Calculated gap between filled and empty levels and maximum atomic spin moment of point defects in crystals that contain oxygen

Below are the gap between filled and empty levels and maximum atomic spin moment of 8 point defects in crystals that contain oxygen. All values were calculated with mBJ in VASP. Before these calculations, the crystal structures were relaxed with PBEsol.

```
crystal    crystal structure                                            defect  gap between filled and empty levels (eV)  max. spin moment of an atom (μB)
LiTaO3                   R3c                        Zr-doped, cell of 40 atoms                                     0.000                             0.170
ZrHfSi2O8              I-4m2                                          16.7% Ga                                     0.000                             0.187
ZrTi3O8                 C222                        Ta-doped, cell of 36 atoms                                     0.000                             0.206
SrTiO3      cubic perovskite                                            25% In                                     0.000                             0.132
SnSiO4                  P2_1                        Cl-doped, cell of 24 atoms                                     0.064                             0.137
CuRhO2                  R-3m                        Ni-doped, cell of 28 atoms                                     0.598                             0.790
Mg3Zn2O5                C2/m                        Ag-doped, cell of 30 atoms                                     0.960                             0.455
HfSnO4                  Cmmm  12.5% N, −0.8% biaxial strain in the (010) plane                                     3.306                             0.593
```

On the whole, the maximum atomic spin moment rose with the gap between filled and empty levels, though not in every case. One exception was Cl-doped SnSiO4: its gap between filled and empty levels was larger than that of Ta-doped ZrTi3O8 (0.064 eV against 0.000 eV), yet its maximum atomic spin moment was smaller (0.137 μB against 0.206 μB).